The distance to the site's neighbours, change in volume per atom and density of states near the Fermi level of 10 point defects in crystals that contain boron follow. They were calculated with the unnamed code, using PBEsol.

```
crystal  crystal structure                      defect  mean distance to neighbours (Å)  change in volume (%)  DOS within 0.4 eV of the Fermi level (states/eV per atom)
UReB4                 Cmmm  Hf-doped, cell of 24 atoms                           2.7518                  -1.4                                                        0.6
ScB2                P6/mmm   P-doped, cell of 24 atoms                           1.9345                   2.5                                                        0.3
TaB2                P6/mmm  Hf-doped, cell of 24 atoms                           2.4392                   0.8                                                        0.3
AlB2                P6/mmm   P-doped, cell of 72 atoms                           1.8621                   2.4                                                        0.1
YB6                  Pm-3m  Sc-doped, cell of 28 atoms                           3.0506                   0.2                                                        0.1
FeCo3B4                 Pm  Mn-doped, cell of 32 atoms                           2.1300                   0.6                                                        0.6
TiB2                P6/mmm                    4.17% Nb                           2.3862                   0.4                                                        0.2
Mo3B2               P4/mbm  Cr-doped, cell of 30 atoms                           2.5700                  -1.2                                                        0.5
RuB2                  Pmmn  Al-doped, cell of 24 atoms                           2.1169                   4.7                                                        0.3
MoB2                  R-3m   W-doped, cell of 24 atoms                           2.3287                   0.1                                                        0.3
```

There is a negative tendency. Where the change in volume per atom is larger, the distance to the site's neighbours is mostly smaller. Not every pair fits. For Hf-doped TaB2 the change in volume per atom is 0.8 % and the distance to the site's neighbours is 2.4392 Å. For W-doped MoB2 they are 0.1 % and 2.3287 Å. The distance to the site's neighbours of Hf-doped TaB2 is larger, although its change in volume per atom is larger. The largest distance to the site's neighbours belongs to Sc-doped YB6, at 3.0506 Å. The smallest distance to the site's neighbours belongs to P-doped AlB2, at 1.8621 Å.